## Calculated density of states near the Fermi level, density and volume per atom of crystals that contain titanium

Set: 15 crystals that contain titanium. Quantities: density of states near the Fermi level, density and volume per atom. Source: rev-vdW-DF2 calculations in VASP 6.6.1. Mean atomic mass is a property of the formula, not an output of the calculations.

| crystal | DOS within 0.2 eV of the Fermi level (states/eV per atom) | mean atomic mass (u) | density (g/cm³) | volume per atom (Å³) |
|---|---|---|---|---|
| TiN (rock salt) | 0.423 | 30.94 | 5.429 | 9.46 |
| TiWCN (R3m) | 0.351 | 64.43 | 10.640 | 10.06 |
| Zr2Ti2C3N (R-3m) | 0.252 | 41.03 | 5.994 | 11.37 |
| Ti2TaNbSi4 (Pmmm) | 0.471 | 60.24 | 6.603 | 15.15 |
| TiAl (CsCl type) | 1.164 | 37.42 | 3.900 | 15.94 |
| TiAl (P-3m1) | 0.750 | 37.42 | 3.729 | 16.67 |
| Ti2Se2C (I4/mmm) | 0.567 | 53.14 | 4.578 | 19.27 |
| TiReSe2S2 (P-6m2) | 0.578 | 76.02 | 6.369 | 19.82 |
| Ti2MoSe4S2 (P3m1) | 0.315 | 63.52 | 5.264 | 20.04 |
| TiS2 (R-3m) | 0.162 | 37.33 | 3.019 | 20.53 |
| Ti2PtSe4S2 (P3m1) | 0.259 | 74.54 | 6.002 | 20.62 |
| TiPtTeSe3 (Pm) | 0.205 | 101.24 | 7.475 | 22.49 |
| TiMoTe3Se (P3m1) | 0.370 | 100.93 | 6.732 | 24.90 |
| HfTiTe2Se2 (Pm) | 0.337 | 106.58 | 6.866 | 25.78 |
| ZrTiTe4 (P-3m1) | 0.411 | 108.25 | 6.419 | 28.00 |

Of all entries, TiWCN shows the highest density, 10.640 g/cm³. At the other end is TiS2, with 3.019 g/cm³. In most cases, where the density is higher, the mean atomic mass is higher.

TiWCN goes against this. Its density is higher than that of ZrTiTe4 (10.640 g/cm³ against 6.419 g/cm³). Yet its mean atomic mass is lower (64.43 u against 108.25 u). Why ZrTiTe4 is less dense than TiWCN: its atoms take up more room. The volumes per atom are 28.00 Å³ and 10.06 Å³. This is enough to offset the heavier atoms of ZrTiTe4. Among the 3 crystals that contain nitrogen, the mean density is 7.354 g/cm³. Among the others it is 5.580 g/cm³.